## Table of maximum gap near the Fermi level and maximum atomic spin moment for point defects in crystals that contain titanium

Each row is one of 6 point defects in crystals that contain titanium. The columns give the maximum gap near the Fermi level and maximum atomic spin moment. These are calculated values, obtained with MS2 in VASP. The structures used here come from an earlier relaxation with r2SCAN.

```
crystal     crystal structure                                      defect  max. gap near the Fermi level (eV)  max. spin moment of an atom (μB)
Ba2HfTiO6               Fm-3m                   V-doped, cell of 40 atoms                                 1.6                              0.97
BaSr2Ti3O9              P-3m1  Ti vacancy (site 1 of 2), cell of 29 atoms                                 1.0                              0.56
LaTiNO2            I2_12_12_1                                      25% Cl                                 1.2                              0.48
TiGeO4                 I4_1/a                  Nb-doped, cell of 24 atoms                                 2.7                              0.43
TiSiC2                    R3m                   B-doped, cell of 28 atoms                                 0.8                              0.25
Ba3ZrTi2O9               Amm2  Ba vacancy (site 1 of 2), cell of 29 atoms                                 2.7                              0.23
```

In this table, the maximum gap near the Fermi level says little about the maximum atomic spin moment.